Here are the Young's modulus, volume per atom and Debye temperature of 11 crystals of space group C2 that contain oxygen, as obtained from SevenNet-0 calculations with SevenNet.

```
crystal     Young's modulus (GPa)  volume per atom (Å³)  elastic Debye temperature (K)
CdSi2GeO7                  160.17                  11.3                         531.55
Y2TaNbO8                   154.04                  12.7                         435.08
YScTaNbO8                  149.38                  12.0                         439.86
CdSi2SnO7                  149.34                  12.4                         490.61
HfCdSi2O7                  147.94                  12.6                         455.66
Sc2TaNbO8                  138.44                  11.4                         438.61
LaYSi2O7                   122.19                  14.1                         454.56
CdSi2PbO7                  118.31                  13.1                         397.93
Na3Li2ReO6                  88.01                  11.2                         411.63
Si3SnO8                     43.49                  16.5                         374.50
AlB2BiO6                    38.75                  14.7                         265.61
```

CdSi2GeO7 has the highest Debye temperature in the table at 531.55 K, and AlB2BiO6 the lowest Debye temperature at 265.61 K. There is a tendency for the Debye temperature to be higher where the Young's modulus is higher. An exception to this is Y2TaNbO8 compared with HfCdSi2O7. Its Young's modulus is higher (154.04 GPa against 147.94 GPa), and still its Debye temperature (435.08 K) is lower than that of HfCdSi2O7 (455.66 K). For CdSi2GeO7 531.55 K, CdSi2SnO7 490.61 K, CdSi2PbO7 397.93 K, where only one element moves down the group, the Debye temperature goes down each time. Averaged over the 4 entries that contain cadmium, the Debye temperature is 468.94 K. The remaining crystals average 402.84 K.